This table covers 11 point defects in crystals that contain silver. The density of states near the Fermi level and outward shift of the neighbours shown for each were computed with PBEsol, and the runs were done in the unnamed plane-wave code.

| crystal | crystal structure | defect | DOS within 0.4 eV of the Fermi level (states/eV per atom) | mean outward shift of neighbours (Å) |
|---|---|---|---|---|
| CoAg | R-3m | Co vacancy, cell of 31 atoms | 1.100 | 0.039 |
| Li6ZnAg | R-3m | Ag-on-Zn antisite, cell of 32 atoms | 0.407 | 0.008 |
| Li3Ag3Sn2 | Pmm2 | Sn vacancy (site 1 of 2), −1% biaxial strain in the (001) plane, cell of 31 atoms | 0.287 | -0.024 |
| AgAu3 | C2/m | Ag vacancy, cell of 35 atoms | 0.295 | -0.042 |
| In4CuAg | I422 | Cu-on-In antisite, cell of 24 atoms | 0.396 | -0.042 |
| Fe3Ag | Cu3Au type | Fe-on-Ag antisite, cell of 32 atoms | 1.021 | -0.050 |
| In3Cu8Ag | R3m | In vacancy (next to 3 Ag, 12 Cu and 1 In), cell of 35 atoms | 0.363 | -0.051 |
| Ca2In8Ag | P4/mmm | In vacancy (site 2 of 3), cell of 32 atoms | 0.432 | -0.060 |
| Ta2AgSb3 | P-4m2 | Ag vacancy, cell of 23 atoms | 0.555 | -0.067 |
| YMgAg | P-62m | Y vacancy, cell of 26 atoms | 0.817 | -0.087 |
| Ag2P2O7 | C2/m | O vacancy (site 3 of 3), cell of 32 atoms | 0.305 | -0.447 |

Of all the crystals listed, the Co vacancy in CoAg has the largest outward shift of the neighbours (0.039 Å) and the O vacancy in Ag2P2O7 the smallest (-0.447 Å). Across the table, the outward shift of the neighbours does not follow the density of states near the Fermi level in any obvious way.